## Films with (110) faces: calculated work function, band gap, surface energy and mean nearest-neighbour distance

This table collects the calculated work function, band gap, surface energy and mean nearest-neighbour distance of 13 films with (110) faces. SIESTA 5.4.2 serves for all calculations, which use AM05.

| crystal | crystal structure | film | work function (eV) | band gap (eV) | surface energy (J/m²) | mean nearest-neighbour distance (Å) |
|---|---|---|---|---|---|---|
| LiSc(110) | P4/mmm | 12.5 Å | 2.4 | 0.0 | 1.0 | 2.95 |
| NaBi(110) | P4/mmm | 14.4 Å | 2.7 | 0.0 | 0.4 | 3.30 |
| Li3Ag(110) | Fm-3m | 6.8 Å | 3.0 | 0.0 | 0.7 | 2.69 |
| CaCdAu2(110) | Heusler | 9.7 Å | 3.0 | 0.0 | 0.9 | 2.92 |
| VFe(110) | CsCl type | 8.0 Å | 4.2 | 0.0 | 2.8 | 2.37 |
| InCoCuAu(110) | F-43m | 4.3 Å | 4.3 | 0.0 | 1.4 | 2.59 |
| FeNi(110) | P4/mmm | 8.7 Å | 4.3 | 0.0 | 3.0 | 2.43 |
| ZnSnSb2(110) | I-42d | 6.6 Å | 4.5 | 0.0 | 0.5 | 2.70 |
| AlRu(110) | CsCl type | 6.3 Å | 4.6 | 0.0 | 2.6 | 2.56 |
| MnCoNiPd(110) | Pmm2 | 8.6 Å | 4.6 | 0.0 | 2.1 | 2.43 |
| NiSi(110) | P2_13 | 9.6 Å | 4.6 | 0.0 | 1.4 | 2.30 |
| Fe(110) | bcc | 9.9 Å | 4.7 | 0.0 | 3.1 | 2.40 |
| NiRu(110) | P4/mmm | 10.9 Å | 4.7 | 0.0 | 3.1 | 2.50 |

A higher surface energy mostly goes with a smaller mean nearest-neighbour distance in this set. The trend does not hold for NiRu(110) and NiSi(110). Although the surface energy of NiRu(110) is higher (3.1 J/m² against 1.4 J/m²), its mean nearest-neighbour distance is larger (2.50 Å against 2.30 Å). For the 3 entries that contain iron, the average surface energy comes to 3.0 J/m², while the remaining entries average 1.4 J/m².